The table lists the density, formation energy and mean nearest-neighbour distance of 15 crystals that contain germanium, calculated with PBEsol in the unnamed plane-wave code.

| crystal | structure | density (g/cm³) | formation energy (eV/atom) | mean nearest-neighbour distance (Å) |
|---|---|---|---|---|
| Pd4SiGe3 | Pm | 8.991 | -0.54 | 2.469 |
| Ti5Ni4Pt4Ge3 | Pm | 10.882 | -0.63 | 2.479 |
| AuGe4 | Ccce | 8.673 | 0.09 | 2.624 |
| W4MoSi7Ge3 | Cm | 9.992 | -0.34 | 2.599 |
| NbNiSi2Ge2 | C2 | 6.749 | -0.10 | 2.610 |
| Si2Ge3Sn5 | R3m | 5.147 | 0.13 | 2.571 |
| Ge7SnPb4 | Cm | 6.863 | 0.23 | 2.580 |
| HfTiSi2Ge2 | C2 | 7.581 | -0.55 | 2.617 |
| Ge5Sn2Pb3 | C2 | 6.679 | 0.19 | 2.679 |
| Si5Ge2Sn | Cm | 3.774 | 0.07 | 2.395 |
| Si5Ge7 | C2 | 4.174 | 0.01 | 2.386 |
| Ni3PdIr4Si5Ge3 | Pm | 10.520 | -0.56 | 2.373 |
| Si3Ge2PbC6 | P31m | 5.893 | 0.31 | 1.933 |
| Si3Ge4Sn2C | Cm | 4.950 | 0.23 | 2.268 |
| Co2Pt2Si3Ge | Pm | 10.299 | -0.64 | 2.298 |

Most crystals with a higher formation energy show a lower density. Compared with Si5Ge7, Ge7SnPb4 goes against the tendency. Its formation energy is higher (0.23 eV/atom against 0.01 eV/atom), but its density is higher (6.863 g/cm³ against 4.174 g/cm³).

The tendency likewise fails for Si3Ge2PbC6 and Si5Ge2Sn. With 0.31 eV/atom, Si3Ge2PbC6 exceeds Si5Ge2Sn (0.07 eV/atom) in formation energy, yet the density of Si3Ge2PbC6 (5.893 g/cm³) is higher than that of Si5Ge2Sn (3.774 g/cm³). Averaged over the 5 crystals that contain tin, the density is 5.483 g/cm³. The remaining crystals average 8.375 g/cm³.